15 crystals that contain silicon listed. Their density, mean nearest-neighbour distance and formation energy were calculated with LAK, run in VASP.

| crystal | density (g/cm³) | mean nearest-neighbour distance (Å) | formation energy (eV/atom) |
|---|---|---|---|
| ZrSiO4 (P-42_1m) | 4.9 | 1.8355 | -3.124 |
| SiO2 (P6_222) | 2.5 | 1.6055 | -3.058 |
| HfSiGe2O8 (Immm) | 6.7 | 1.8526 | -2.546 |
| Ti2SiGe (Pmmm) | 5.2 | 2.6477 | -0.384 |
| CaSi2 (R-3m) | 2.4 | 2.6093 | -0.339 |
| CoIr2RuSi8 (P2/m) | 7.3 | 2.3582 | -0.304 |
| Ta2Mo2Si7Ge (P4mm) | 7.9 | 2.6337 | -0.277 |
| WMoSi4 (P2) | 8.1 | 2.5639 | -0.253 |
| W2Mo2Si7Ge (P4mm) | 8.3 | 2.5979 | -0.240 |
| Ta2Si3Ge (Amm2) | 9.5 | 2.7094 | -0.205 |
| TiSi (I-4m2) | 3.9 | 2.5278 | -0.175 |
| Si5Ge (I-4m2) | 2.8 | 2.3786 | 0.017 |
| Si9Sn (I-4m2) | 2.8 | 2.3998 | 0.082 |
| Si3C5 (P-43m) | 3.2 | 1.7520 | 0.148 |
| GaSi (I-4m2) | 4.8 | 2.5942 | 0.503 |

Sorting by formation energy says little about mean nearest-neighbour distance here. 3 crystals contain oxygen. Their mean formation energy is -2.909 eV/atom. The others average -0.119 eV/atom.